Calculations with LAK in VASP supplied the band gaps shown below for 7 crystals of space group R-3. The geometries were taken from an earlier relaxation with PBEsol. Mean atomic masses are derived from the formulae, not from the calculations.

```
crystal,band gap (eV),mean atomic mass (u)
SrSnB2O6,4.77,32.39
MgSnB2O6,4.88,26.06
CaSnB2O6,4.89,27.64
NaNbO3,4.69,32.78
Li3SbS3,2.56,34.11
NbAl10Co,0.00,35.14
Ir3WO8,0.00,74.04
```

Moving one element down its group, as in MgSnB2O6 4.88 eV, CaSnB2O6 4.89 eV, SrSnB2O6 4.77 eV, does not change the band gap in one direction throughout. A higher mean atomic mass generally goes with a smaller band gap in this table, with some exceptions.

The tendency does not hold for CaSnB2O6 and MgSnB2O6. With a mean atomic mass of 27.64 u, CaSnB2O6 exceeds MgSnB2O6 (26.06 u), while its band gap of 4.89 eV is larger than the 4.88 eV of MgSnB2O6. Among the entries, 3 crystals contain boron. Their mean band gap is 4.85 eV, while that of the others is 1.81 eV. These calculations say nothing about whether each crystal can be prepared, and some of them exist only on paper.